**Results for crystals of three elements: mean nearest-neighbour distance, band gap, entropy at 298 K and formation energy**

The mean nearest-neighbour distance, band gap, entropy at 298 K and formation energy shown here for 12 crystals of three elements come from PBE calculations run in VASP 6.6.1.

\begin{tabular}{lrrrrr}
\hline
crystal & structure & mean nearest-neighbour distance (Å) & band gap (eV) & entropy at 298 K (J/(K·mol of atoms)) & formation energy (eV/atom) \\
\hline
HgZnTe2 & P-4m2 & 2.74 & 0.000 & 48.5 & -0.30 \\
CsCaF3 & cubic perovskite & 2.48 & 6.888 & 34.3 & -3.47 \\
Al4Sb3P & P-43m & 2.54 & 0.780 & 30.5 & -0.23 \\
Al2SbP & P-4m2 & 2.49 & 0.612 & 27.5 & -0.32 \\
Al2RhIr & P4/mmm & 2.60 & 0.000 & 27.1 & -1.02 \\
AlInP2 & P-4m2 & 2.44 & 1.571 & 26.9 & -0.42 \\
LiScAl6 & Fm-3m & 2.88 & 0.000 & 25.0 & -0.28 \\
Al4SbP3 & P-43m & 2.44 & 0.568 & 24.4 & -0.45 \\
Ti2TaB6 & R-3m & 1.97 & 0.000 & 11.2 & -0.96 \\
Ti2NbB6 & R-3m & 1.97 & 0.000 & 10.6 & -0.95 \\
Al3BN4 & P-43m & 1.75 & 3.361 & 9.1 & -1.13 \\
AlB3N4 & P-43m & 1.65 & 3.600 & 5.7 & -0.96 \\
\hline
\end{tabular}

- HgZnTe2 comes out on top for entropy at 298 K with 48.5 J/(K·mol of atoms), while AlB3N4 sits at the bottom with 5.7 J/(K·mol of atoms).
- Crystals with a larger mean nearest-neighbour distance tend to have a higher entropy at 298 K as well.
- LiScAl6 and CsCaF3 go against the trend. With 2.88 Å against 2.48 Å, LiScAl6 has the larger mean nearest-neighbour distance, yet its entropy at 298 K of 25.0 J/(K·mol of atoms) is lower than the 34.3 J/(K·mol of atoms) of CsCaF3.
- For the 4 crystals that contain boron, the mean entropy at 298 K comes to 9.2 J/(K·mol of atoms). The remaining crystals average 30.5 J/(K·mol of atoms).

Band gaps calculated with PBE are usually smaller than measured ones.